Computed outward shift of the neighbours and defect formation energy across iridium vacancies

For this table we calculated the outward shift of the neighbours and defect formation energy of 12 iridium vacancies, using SevenNet-l3i5 as implemented in SevenNet.

```
crystal      crystal structure                                                                 defect  mean outward shift of neighbours (Å)  defect formation energy (eV)
Ti3Ir                    Pm-3n                                           Ir vacancy, cell of 31 atoms                                 0.009                         3.618
TiIrO4                 P-42_1m                                           Ir vacancy, cell of 23 atoms                                 0.108                         2.950
Sc4Ir7Si6                Im-3m                             Ir vacancy (6-fold site), cell of 33 atoms                                 0.075                         2.640
IrRuO4                    Cmmm  Ir vacancy, −1.5% biaxial strain in the (100) plane, cell of 23 atoms                                 0.034                         2.377
La2CuIr4Si3              P-4m2                             Ir vacancy (site 1 of 3), cell of 29 atoms                                −0.019                         2.262
ZrTaIr2Si2              Pmn2_1                             Ir vacancy (site 2 of 2), cell of 23 atoms                                −0.072                         2.211
Nb3Ir                    Pm-3n                                           Ir vacancy, cell of 31 atoms                                −0.025                         2.175
IrRu                   WC type                                           Ir vacancy, cell of 35 atoms                                −0.048                         1.693
Ir6Ru                     C2/m                  Ir vacancy (next to 10 Ir and 2 Ru), cell of 27 atoms                                −0.035                         1.281
LuIr                 CsCl type                                           Ir vacancy, cell of 31 atoms                                 0.014                         1.253
Ir                         hcp                                           Ir vacancy, cell of 35 atoms                                −0.036                         1.069
IrO2                         –                                    Ir vacancy, sheet, cell of 35 atoms                                 0.369                        −1.148
```

The largest outward shift of the neighbours in this set belongs to the Ir vacancy in IrO2 (0.369 Å). The smallest belongs to the Ir vacancy in ZrTaIr2Si2 (−0.072 Å). Knowing the outward shift of the neighbours of a crystal here tells you little about its defect formation energy. The 3 crystals that contain oxygen have a mean outward shift of the neighbours of 0.170 Å. The others average −0.015 Å. We treat the defects as neutral and take the pure elements as the source and sink for added or removed atoms.